**The birefringence and density of crystals that contain fluorine, as calculated**

Below, the birefringence and density are listed for 9 crystals that contain fluorine. These values were obtained from calculations with r2SCAN in the unnamed plane-wave code.

```
crystal     structure  birefringence, extraordinary less ordinary index  density (g/cm³)
Ba2CdSe2F2      P-4m2                                           -0.1854             5.51
RbBe2BO3F2        R32                                           -0.0713             2.96
BaF2            P-62m                                           -0.0127             5.47
SrF2            P-62m                                           -0.0115             4.78
BaF2         fluorite                                            0.0000             4.90
Cs2GeF6         Fm-3m                                            0.0000             4.14
GeF3            Fm-3m                                            0.0000             3.30
HgF2         fluorite                                            0.0000             9.29
La2HSe2F        P-6m2                                            0.0202             6.13
```

The highest birefringence in the table is found for La2HSe2F (0.0202), and the lowest for Ba2CdSe2F2 (-0.1854). When the crystals are compared by birefringence and by density, no clear connection between the two is found. A mean birefringence of -0.0660 is found for the 3 crystals that contain barium, compared with -0.0104 for the rest.